Each of the 7 crystals that contain lead in the table has been treated with MACE-MPA-0 in MACE, and the maximum zone-centre phonon frequency without LO shift and bulk modulus given there are the results of these calculations.

| crystal | max. phonon at Γ, no LO shift (cm⁻¹) | bulk modulus (GPa) |
|---|---|---|
| CsPbCl3 (cubic perovskite) | 104.93 | 21.4 |
| SrSnPb (P6_3/mmc) | 124.30 | 30.5 |
| KPbCl3 (cubic perovskite) | 124.84 | 20.6 |
| Ge9Pb (R3m) | 263.30 | 62.9 |
| SrAg4PbO4 (C2) | 449.97 | 35.1 |
| SiGePb2O8 (Cmm2) | 697.34 | 155.8 |
| SrSn2PbO6 (P4/mmm) | 705.24 | 140.6 |

Crystals with a higher maximum zone-centre phonon frequency without LO shift tend to have a higher bulk modulus as well. Counter to this trend, the maximum zone-centre phonon frequency without LO shift of KPbCl3 (124.84 cm⁻¹) is higher than that of CsPbCl3 (104.93 cm⁻¹), and yet the bulk modulus of KPbCl3 (20.6 GPa) is lower than that of CsPbCl3 (21.4 GPa). Within this set, SrSn2PbO6 shows the highest maximum zone-centre phonon frequency without LO shift and CsPbCl3 the lowest.